**Table of gap between filled and empty levels and maximum atomic spin moment for a set of point defects in crystals that contain sulfur**

We ran PBEsol calculations in GPAW 26.7.0 for 8 point defects in crystals that contain sulfur. The table gives the resulting gap between filled and empty levels and maximum atomic spin moment for each of them.

```
crystal	crystal structure	defect	gap between filled and empty levels (eV)	max. spin moment of an atom (μB)
CdHgS2	Cm	25% Mn, +0.8% biaxial strain in the (10-10) plane	0.0	4.08
MoSeS	–	8.33% Bi, sheet	0.1	0.23
CrCuS2	R3m	Cu vacancy, cell of 27 atoms	0.0	2.61
Sr2SnS4	Ama2	12.5% Cl	0.0	0.18
Na2SO4	Cmcm	Na vacancy (6-fold site), cell of 27 atoms	0.0	0.08
InS	–	5.56% P, sheet	0.3	0.18
Sb2S2IBr	–	16.7% Se, sheet	0.1	0.16
In2SeS	–	25% Sb, sheet	0.0	0.14
```

CdHgS2 with 25% Mn stands out with the largest maximum atomic spin moment in the table (4.08 μB), and the Na vacancy in Na2SO4 has the smallest maximum atomic spin moment (0.08 μB). In this table, the gap between filled and empty levels and the maximum atomic spin moment show no clear relation to each other.